Survey of crystals of space group C2/m that contain selenium with respect to formation energy, band gap and volume per atom

For 9 crystals of space group C2/m that contain selenium, the formation energy, band gap and volume per atom were calculated with PBEsol using GPAW. The results are collected in the following table. Mean atomic masses are included for reference. They follow from the formula and are not outputs of the calculations.

\begin{tabular}{lrrrr}
\hline
crystal & formation energy (eV/atom) & band gap (eV) & mean atomic mass (u) & volume per atom (Å³) \\
\hline
Ta2Se5 & -0.3448 & 0.000 & 108.11 & 33.396 \\
Ge5Se3S2 & -0.2638 & 0.000 & 66.42 & 20.439 \\
Ge3SnSe4 & -0.2908 & 0.000 & 81.56 & 22.629 \\
Ge3PbTe2Se2 & -0.2119 & 0.202 & 104.78 & 25.270 \\
Pb4Te2SeS & -0.4411 & 0.373 & 149.38 & 29.898 \\
Pb4Te3Se & -0.4001 & 0.482 & 161.32 & 31.892 \\
Cs2PbSe3 & -0.7588 & 0.950 & 118.32 & 40.099 \\
Cs2GeSe3 & -0.8990 & 1.602 & 95.89 & 37.120 \\
Cs2SnSe3 & -0.9238 & 1.744 & 103.57 & 39.292 \\
\hline
\end{tabular}

The band gap does not follow a monotonic course in the series Cs2GeSe3 1.602 eV, Cs2SnSe3 1.744 eV, Cs2PbSe3 0.950 eV, even though only one element varies, down a group of the periodic table. A higher formation energy mostly goes together with a smaller band gap in this table. Not every pair follows the trend, however. Ge3PbTe2Se2 has a higher formation energy than Ta2Se5, with −0.2119 eV/atom compared with −0.3448 eV/atom, but its band gap of 0.202 eV is larger than the 0.000 eV of Ta2Se5. For the 3 crystals that contain caesium, the band gap averages 1.432 eV. The corresponding figure for the other crystals is 0.176 eV. It is known that PBEsol generally yields band gaps below the measured values.